# Films that contain scandium and their band gap, work function, mean nearest-neighbour distance and surface energy

Listed here are 8 films that contain scandium together with their band gap, work function, mean nearest-neighbour distance and surface energy. The calculations used PBEsol as implemented in VASP.

| crystal | crystal structure | film | band gap (eV) | work function (eV) | mean nearest-neighbour distance (Å) | surface energy (J/m²) |
|---|---|---|---|---|---|---|
| ScPd3(111) | Cu3Au type | 9.1 Å | 0.0 | 4.553 | 2.7164 | 1.771 |
| ScIn3(111) | Cu3Au type | 7.7 Å | 0.0 | 4.081 | 3.0893 | 0.779 |
| ScTaC2(11-20) | R-3m | 7.9 Å | 0.0 | 3.939 | 2.1555 | 3.441 |
| ScNiSb(110) | half-Heusler | 10.7 Å | 0.0 | 3.927 | 2.5396 | 1.591 |
| ScNbC2(11-20) | R-3m | 7.9 Å | 0.0 | 3.825 | 2.1546 | 3.251 |
| ScSe(11-20) | NiAs type | 3.7 Å | 0.0 | 3.812 | 2.6183 | 0.701 |
| ScN(001) | rock salt | 13.5 Å | 0.0 | 3.584 | 2.1954 | 1.347 |
| Sc4AlN5(100) | C2/m | 9.0 Å | 0.0 | 3.406 | 2.0383 | 3.589 |

Crystals with a higher surface energy mostly have a smaller mean nearest-neighbour distance. ScPd3(111) and ScN(001) go against this: ScPd3(111) has the higher surface energy of the two (1.771 J/m² against 1.347 J/m²), yet its mean nearest-neighbour distance is larger, 2.7164 Å against 2.1954 Å. At the top of the range in surface energy stands Sc4AlN5(100) with 3.589 J/m². At the bottom stands ScSe(11-20) with 0.701 J/m².